**Computed density of states near the Fermi level and Fermi velocity for elemental crystals**

For 9 elemental crystals, the density of states near the Fermi level and Fermi velocity were calculated with PW91 using FLEUR MaX-R8.1. The results are tabulated below. Structure relaxation had been done earlier with PBE.

| crystal | DOS within 0.2 eV of the Fermi level (states/eV per atom) | mean Fermi velocity (×10⁵ m/s) |
|---|---|---|
| Co (fcc) | 1.18 | 3.705 |
| Cu (fcc) | 0.31 | 10.863 |
| Ag (P6_3/mmc) | 0.28 | 13.651 |
| Sc (hcp) | 2.01 | 2.318 |
| Ti (hcp) | 1.10 | 2.706 |
| Te (Pm-3m) | 0.58 | 15.526 |
| Ti (bcc) | 2.30 | 2.968 |
| Al (P6_3/mmc) | 0.41 | 12.997 |
| Pd (P6_3/mmc) | 2.27 | 2.247 |

In general, the density of states near the Fermi level was lower where the Fermi velocity was higher. Te and Cu went against this tendency. Te had the higher Fermi velocity (15.526 ×10⁵ m/s against 10.863 ×10⁵ m/s), yet its density of states near the Fermi level (0.58 states/eV per atom) was higher than that of Cu (0.31 states/eV per atom). Across the table, the density of states near the Fermi level ranged from 0.28 states/eV per atom for Ag to 2.30 states/eV per atom for Ti (bcc).